Below are the band gap and lattice parameter a of 8 crystals of space group P31m that contain nitrogen. They were calculated with GPAW, using r2SCAN.

| crystal | band gap (eV) | a (Å) |
|---|---|---|
| YIn5N6 | 0.811 | 6.2201 |
| Al6As3PN2 | 0.179 | 6.3469 |
| Al6As3P2N | 1.311 | 6.5833 |
| Al5GaN6 | 4.402 | 5.4171 |
| TaNb5C3N3 | 0.000 | 5.2411 |
| AlIn5N6 | 0.612 | 6.0053 |
| TaNb2Cr3N6 | 0.000 | 5.4421 |
| AlGa5N6 | 2.726 | 5.5357 |

Of all entries, the lattice parameter a of Al6As3P2N was largest (6.5833 Å), and that of TaNb5C3N3 was smallest (5.2411 Å). In these results, band gap and lattice parameter a did not appear to be related in any clear way.